### Band gap and energy above the bulk of single layers

Calculated values of the band gap and energy above the bulk are reported for 12 single layers. SIESTA was used throughout, with PBEsol+D3 as the method.

| crystal | band gap (eV) | energy above the bulk (J/m²) |
|---|---|---|
| MgPb3I8 | 2.7 | 0.25 |
| ZnGeBr6 | 1.3 | 0.27 |
| SiPbCS | 0.5 | 0.28 |
| Al2SeS | 2.0 | 0.31 |
| GaTe | 1.6 | 0.34 |
| In3Se2S | 1.9 | 0.40 |
| Bi2Sb2Te3Se3 | 0.9 | 0.51 |
| ZnBi2Se4 | 0.9 | 0.54 |
| Sb2Se3 | 0.8 | 0.70 |
| LiIO4 | 2.1 | 0.77 |
| MgH2O2 | 4.0 | 1.10 |
| AgBiPCl | 0.0 | 1.11 |

Of all entries, AgBiPCl shows the highest energy above the bulk (1.11 J/m²) and MgPb3I8 the lowest (0.25 J/m²). For the crystals in the table, the energy above the bulk gives no clear indication of the band gap.

Averaged over the 3 crystals that contain sulfur, the energy above the bulk is 0.33 J/m². For the rest of the table, the average is 0.62 J/m². A similar energy above the bulk does not imply a similar band gap, as shown by MgH2O2 (1.10 J/m², 4.0 eV) and AgBiPCl (1.11 J/m², 0.0 eV).